Young's modulus and lattice parameter a for a set of crystals of space group P2 that contain oxygen

The table lists Young's modulus and lattice parameter a for 16 crystals of space group P2 that contain oxygen. All values were obtained from PBEsol calculations in the unnamed code.

| crystal | Young's modulus (GPa) | a (Å) |
|---|---|---|
| Si3SnO8 | 382.7 | 4.2683 |
| MgTa2SiO8 | 247.5 | 4.5164 |
| SiSn3O8 | 248.3 | 4.5822 |
| GaCuW2O8 | 174.1 | 4.5984 |
| TaNbGa2O8 | 221.9 | 4.6034 |
| MgTiTa2O8 | 210.7 | 4.6502 |
| MgHfTa2O8 | 196.4 | 4.7776 |
| MgZrTa2O8 | 182.6 | 4.7981 |
| Sc2TaNbO8 | 185.8 | 4.8021 |
| TaNbIn2O8 | 180.1 | 4.8430 |
| LuTa2InO8 | 168.7 | 4.9245 |
| SiCO4 | 182.3 | 4.9511 |
| TaNbBi2O8 | 148.0 | 5.2642 |
| ZrHfTiGeO8 | 141.2 | 5.4300 |
| Zr2Si3GeO12 | 64.6 | 5.5954 |
| HfSiO4 | 50.7 | 5.8533 |

Where the Young's modulus is higher, the lattice parameter a is usually smaller. An exception is Sc2TaNbO8, whose Young's modulus of 185.8 GPa exceeds that of GaCuW2O8 (174.1 GPa), yet whose lattice parameter a (4.8021 Å) is larger than that of GaCuW2O8 (4.5984 Å). With 5.8533 Å, the lattice parameter a of HfSiO4 is the largest in the set. At the other end, Si3SnO8 has 4.2683 Å. No conclusion on whether these crystals can be made follows from the calculations, and some have never been made.